Using VASP 6.6.1, PBEsol calculations were carried out for 17 point defects in crystals that contain phosphorus. The table holds their calculated change in volume per atom and distance to the site's neighbours.

| crystal | crystal structure | defect | change in volume (%) | mean distance to neighbours (Å) |
|---|---|---|---|---|
| BaNi2P4 | I4/mmm | La-doped, cell of 28 atoms | -1.374 | 3.46 |
| TaNbP4 | Cm | Hf-doped, cell of 36 atoms | 0.653 | 2.77 |
| Ga3As2P | Imm2 | Sn-doped, cell of 30 atoms | 2.448 | 2.57 |
| Al3GaP4 | Pmn2_1 | 8.33% Sn | 1.507 | 2.56 |
| GaIn2As2P | P3m1 | Mg-doped, cell of 24 atoms | -1.159 | 2.54 |
| AlGa2AsP2 | P3m1 | Se-doped, cell of 24 atoms | 0.918 | 2.53 |
| Al3AsP2 | P3m1 | Se-doped, cell of 24 atoms | -0.538 | 2.52 |
| GaIn2AsP2 | P3m1 | Hg-doped, cell of 36 atoms | -0.356 | 2.52 |
| Ga2In2SbP3 | Amm2 | 16.7% Si | 0.268 | 2.50 |
| KAg2PS4 | I-42m | 12.5% Mg | -0.416 | 2.48 |
| AlIn3Sb2P2 | Cm | Si-doped, cell of 32 atoms | -0.382 | 2.44 |
| AlGaSbP | R3m | Ge-doped, cell of 32 atoms | -1.764 | 2.42 |
| AlIn2PN2 | P3m1 | As-doped, cell of 36 atoms | 0.679 | 2.42 |
| Au2P3 | C2/m | 16.7% As | 2.612 | 2.39 |
| AlBP2 | P3m1 | Si-doped, cell of 36 atoms | 2.435 | 2.34 |
| AlGaPN | P3m1 | Fe-doped, cell of 36 atoms | -0.822 | 2.17 |
| Ga2AsP | P-4m2 | C-doped, cell of 32 atoms | -3.102 | 2.02 |

In this set, the distance to the site's neighbours did not follow the change in volume per atom in any clear way. The distance to the site's neighbours was largest for La-doped BaNi2P4, with 3.46 Å, and smallest for C-doped Ga2AsP, with 2.02 Å.